## Poisson's ratio, longitudinal speed of sound and mean nearest-neighbour distance in a set of crystals of space group P2_1/c

This table gathers calculated Poisson's ratio, longitudinal speed of sound and mean nearest-neighbour distance for 13 crystals of space group P2_1/c. The calculations were done in MACE with MACE-MPA-0. The column with the mean atomic mass needs no calculation, since the formula fixes it.

| crystal | Poisson's ratio | longitudinal speed of sound (km/s) | mean nearest-neighbour distance (Å) | mean atomic mass (u) |
|---|---|---|---|---|
| CoCuTe4 | 0.246 | 3.86 | 2.61 | 105 |
| SiAs2O7 | 0.255 | 6.90 | 1.72 | 29 |
| GeSnO4 | 0.287 | 7.25 | 1.93 | 43 |
| ZrGeO4 | 0.287 | 7.60 | 1.95 | 38 |
| TaFeO4 | 0.287 | 6.56 | 1.99 | 50 |
| CaLa2HfO6 | 0.300 | 5.63 | 2.17 | 59 |
| HfO2 | 0.305 | 5.76 | 2.08 | 70 |
| LaAgTeS | 0.315 | 3.58 | 2.69 | 102 |
| VInSe4 | 0.316 | 3.92 | 2.57 | 80 |
| SiSnSe4 | 0.326 | 3.44 | 2.51 | 77 |
| NbGaO4 | 0.327 | 7.31 | 2.01 | 38 |
| TaRuO4 | 0.338 | 6.39 | 2.03 | 58 |
| SrMgO4 | 0.338 | 6.20 | 1.76 | 29 |

In this table the longitudinal speed of sound and the Poisson's ratio are not related in any clear way.